This table contains 14 crystals that contain indium. Their effective electron mass and band gap were computed with r2SCAN in the unnamed code. Before the present calculations, all structures had been relaxed using PBE. The mean atomic mass follows from the composition and is therefore not a calculated result.

<table>
<tr><th>crystal</th><th>electron mass (mₑ)</th><th>mean atomic mass (u)</th><th>band gap (eV)</th></tr>
<tr><td>Lu4NbInO10 (Cc)</td><td>0.511</td><td>67</td><td>3.34</td></tr>
<tr><td>AlInP2 (R3m)</td><td>0.375</td><td>51</td><td>1.52</td></tr>
<tr><td>Y2AlGa2InN6 (P1)</td><td>0.360</td><td>45</td><td>2.50</td></tr>
<tr><td>Mg2Al3InO8 (Cm)</td><td>0.347</td><td>27</td><td>3.52</td></tr>
<tr><td>MgZnAl3InO8 (Cm)</td><td>0.328</td><td>30</td><td>3.17</td></tr>
<tr><td>Zn2Al3InO8 (Cm)</td><td>0.309</td><td>32</td><td>2.64</td></tr>
<tr><td>Al3In2BN6 (Cm)</td><td>0.244</td><td>34</td><td>1.98</td></tr>
<tr><td>AlGa3In4O12 (R3)</td><td>0.218</td><td>44</td><td>2.36</td></tr>
<tr><td>Zn4GaInO7 (P6_3/mmc)</td><td>0.202</td><td>43</td><td>1.41</td></tr>
<tr><td>YInN2 (I4/mmm)</td><td>0.171</td><td>58</td><td>1.01</td></tr>
<tr><td>Al2Ga2InAs2P3 (Cm)</td><td>0.121</td><td>55</td><td>1.58</td></tr>
<tr><td>YInN2 (Imm2)</td><td>0.084</td><td>58</td><td>0.40</td></tr>
<tr><td>GaIn4P5 (R3m)</td><td>0.081</td><td>68</td><td>0.74</td></tr>
<tr><td>Al3GaInAs5 (R3m)</td><td>0.080</td><td>64</td><td>0.77</td></tr>
</table>

The largest band gap in the table is found for Mg2Al3InO8 (3.52 eV), the smallest for YInN2 (Imm2) (0.40 eV). As a rule, crystals whose band gap is larger also have a larger effective electron mass. One departure is seen for Zn2Al3InO8, whose band gap of 2.64 eV is larger than the 1.52 eV of AlInP2, while its effective electron mass of 0.309 mₑ is smaller than the 0.375 mₑ of AlInP2. For the 6 crystals that contain oxygen, the mean band gap amounts to 2.74 eV. For all others it is 1.31 eV.